Density, mean nearest-neighbour distance and Young's modulus in crystals of space group P-42m

UPET 0.3.1 calculations with PET-OMAD-S provided the density, mean nearest-neighbour distance and Young's modulus of the 9 crystals of space group P-42m in the table.

```
crystal,density (g/cm³),mean nearest-neighbour distance (Å),Young's modulus (GPa)
Al6GaBP8,2.658,2.251,125.0
Si14GeSn,2.899,2.374,114.8
LiVCu2S4,3.135,2.236,38.0
Si5Ge2C,3.500,2.129,128.3
Al6GaBN8,3.699,1.810,310.0
Al6GaBAs8,4.048,2.348,106.5
Al6GaBSb8,4.599,2.548,74.2
Ag2HgI4,6.008,2.797,13.2
Ga3InTl4Se8,7.131,2.657,37.0
```

The table shows a tendency for the mean nearest-neighbour distance and the Young's modulus to vary in opposite directions. Si14GeSn departs from this tendency: its mean nearest-neighbour distance is larger than that of LiVCu2S4 (2.374 Å against 2.236 Å), yet its Young's modulus is higher (114.8 GPa against 38.0 GPa).